## Computed values of elastic constant C11, longitudinal speed of sound and Poisson's ratio for elemental crystals

Calculated values of the elastic constant C11, longitudinal speed of sound and Poisson's ratio are given below for 7 elemental crystals. They were obtained with PW91, using GPAW.

```
crystal  structure  C11 (GPa)  longitudinal speed of sound (km/s)  Poisson's ratio
Ge         diamond     103.80                                 4.8             0.21
Si         diamond     153.46                                 8.7             0.21
Te          P3_221      31.16                                 2.7             0.22
Sn         diamond      56.16                                 3.4             0.26
Mo             bcc     452.55                                 6.4             0.31
Ta             bcc     264.49                                 4.1             0.36
Ti             fcc     129.91                                 5.8             0.36
```

At one end of the range lies Mo, with an elastic constant C11 of 452.55 GPa, and at the other end lies Te, with an elastic constant C11 of 31.16 GPa. The elastic constant C11 and the longitudinal speed of sound are broadly related in the same sense, a higher elastic constant C11 usually going with a higher longitudinal speed of sound. Comparison of Ta with Ti shows a departure from this pattern. The elastic constant C11 of Ta is higher (264.49 GPa compared with 129.91 GPa), whereas its longitudinal speed of sound is lower (4.1 km/s compared with 5.8 km/s).